### Sheets that contain selenium: minimum direct gap and mean nearest-neighbour distance

In this experiment the minimum direct gap and mean nearest-neighbour distance of 12 sheets that contain selenium were computed with optB88-vdW, and CP2K was used for all runs. The table collects the results.

\begin{tabular}{lrrr}
\hline
crystal & form & minimum direct gap (eV) & mean nearest-neighbour distance (Å) \\
\hline
WSeS & single layer & 1.687 & 2.4739 \\
BiSbTeSe2 & single layer & 1.155 & 2.9600 \\
Sb2Se3 & parallel, Se over a deeper Se & 0.399 & 2.8839 \\
CdSe & single layer & 1.316 & 2.6049 \\
GeSe & single layer & 2.588 & 2.5842 \\
InSe & single layer & 1.494 & 2.6907 \\
WTeSe & single layer & 1.273 & 2.6377 \\
MoSeS & single layer & 1.527 & 2.4836 \\
Hf3Te2Se3S & single layer & 0.296 & 2.6818 \\
Mo2SeS3 & single layer & 1.578 & 2.4508 \\
InSbTe2Se & single layer & 0.666 & 2.9799 \\
GaIn3Se4 & single layer & 1.483 & 2.6198 \\
\hline
\end{tabular}

The largest minimum direct gap in this set belongs to GeSe (2.588 eV) and the smallest to Hf3Te2Se3S (0.296 eV). The minimum direct gap and the mean nearest-neighbour distance move mostly in opposite directions: a larger minimum direct gap usually goes with a smaller mean nearest-neighbour distance.

The tendency does not hold for BiSbTeSe2 compared with Hf3Te2Se3S. With 1.155 eV its minimum direct gap is larger than the 0.296 eV of Hf3Te2Se3S, while its mean nearest-neighbour distance of 2.9600 Å is larger than 2.6818 Å. Likewise, the minimum direct gap of GeSe is larger than that of Mo2SeS3, with 2.588 eV against 1.578 eV, while the mean nearest-neighbour distance of GeSe is larger, at 2.5842 Å against 2.4508 Å. If only the 3 crystals that contain antimony are taken, the mean minimum direct gap is 0.740 eV. For the crystals that remain it is 1.471 eV.